## Calculated mean nearest-neighbour distance, band gap and density of crystals that contain yttrium

This table gives mean nearest-neighbour distance, band gap and density for 15 crystals that contain yttrium. Calculations done in VASP 6.6.1 at the LDA level. Mean atomic mass here is a formula value, not an output of the runs.

```
crystal	mean nearest-neighbour distance (Å)	mean atomic mass (u)	band gap (eV)	density (g/cm³)
LiY3Se2S3 (P-62m)	2.45	59	2.0	2.977
LiY3TeSeS3 (P-6)	2.48	64	1.4	3.085
YZn3As2P (P-6m2)	2.37	67	0.5	4.503
YSc2Al2N5 (I4mm)	2.07	30	0.2	4.655
YCuO2 (R-3m)	1.90	46	2.6	5.217
Y2ScNb (Pmm2)	3.15	79	0.0	5.527
Y4As2Te3 (P-6m2)	2.95	99	0.0	5.560
Y2SeS (P4/mmm)	2.77	72	0.0	5.644
Y3ZnN (Pm-3m)	2.53	69	0.0	5.651
YTaGe2O6 (Fm-3m)	2.16	51	1.3	6.204
Y6AlInN8 (C2/m)	2.31	49	0.6	6.259
Y3InN4 (Cmmm)	2.36	55	0.7	6.673
DyY (WC type)	3.41	126	0.0	7.242
LuYTa2O8 (C2)	1.96	63	3.9	8.986
YTl (CsCl type)	3.20	147	0.0	9.659
```

3 crystals contain oxygen. Their mean band gap is 2.6 eV. The others average 0.5 eV. Band gap and mean nearest-neighbour distance tend to move in opposite directions here. There are exceptions. One case that does not fit: LiY3Se2S3 against YSc2Al2N5. The band gap of LiY3Se2S3 is larger (2.0 eV against 0.2 eV). Its mean nearest-neighbour distance is larger (2.45 Å against 2.07 Å).

Measured volumes are usually slightly larger than those from LDA. The LDA densities are therefore slightly too high.